## Young's modulus, Poisson's ratio, effective electron mass and elastic constant C12 of crystals that contain calcium

For 7 crystals that contain calcium, we calculated the Young's modulus, Poisson's ratio, effective electron mass and elastic constant C12. The calculations used PBEsol and were carried out in the unnamed code.

| crystal | Young's modulus (GPa) | Poisson's ratio | electron mass (mₑ) | C12 (GPa) |
|---|---|---|---|---|
| Ca2SiGeO6 (Fm-3m) | 347.5 | 0.2254 | 0.30 | 136.55 |
| CaGeO3 (cubic perovskite) | 310.6 | 0.2295 | 0.20 | 115.82 |
| BaCaTi2O6 (Fm-3m) | 285.6 | 0.2427 | 0.55 | 107.85 |
| Ba2CaTi3O9 (P-3m1) | 276.1 | 0.2486 | 0.56 | 107.71 |
| SrCaTi2O6 (P4/mmm) | 281.5 | 0.2503 | 0.53 | 105.66 |
| CaHgSO (P6_3mc) | 55.6 | 0.3665 | 0.17 | 55.81 |
| Ca6BiSbN2 (Fm-3m) | 121.6 | 0.1658 | 0.13 | 25.92 |

The Young's modulus spans a range from 55.6 GPa for CaHgSO to 347.5 GPa for Ca2SiGeO6. Look down the table, and a pattern appears. A higher Young's modulus generally goes with a higher elastic constant C12. SrCaTi2O6 and Ba2CaTi3O9 break the pattern. The Young's modulus of SrCaTi2O6, 281.5 GPa, is higher than the 276.1 GPa of Ba2CaTi3O9. Even so, its elastic constant C12 is lower: 105.66 GPa against 107.71 GPa.